## Volume per atom, band gap and density across crystals that contain nitrogen

This table covers 7 crystals that contain nitrogen. It shows volume per atom, band gap and density. These were computed with revPBE+D3(BJ), using CP2K. The mean atomic mass does not depend on the method. It follows from the formula.

| crystal | volume per atom (Å³) | mean atomic mass (u) | band gap (eV) | density (g/cm³) |
|---|---|---|---|---|
| AlB3N4 (Imm2) | 9.3 | 14 | 2.4 | 2.59 |
| AlGaAsN (Pmm2) | 15.9 | 46 | 0.0 | 4.85 |
| AlN (WC type) | 8.6 | 20 | 0.2 | 3.98 |
| AlIn2N3 (P-3m1) | 11.2 | 50 | 1.1 | 7.40 |
| Al3GaAs2N2 (Fmm2) | 15.5 | 41 | 0.0 | 4.39 |
| Ge3N4 (P6_3/m) | 12.5 | 39 | 2.2 | 5.21 |
| In3SbPN (P3m1) | 24.7 | 85 | 0.0 | 5.72 |

As a rule, a higher mean atomic mass comes with a larger volume per atom. The rule is not strict. AlIn2N3 and Al3GaAs2N2 are one exception. The mean atomic mass of AlIn2N3 is higher (50 u against 41 u). But its volume per atom is smaller (11.2 Å³ against 15.5 Å³). The largest volume per atom in the table belongs to In3SbPN. The smallest belongs to AlN.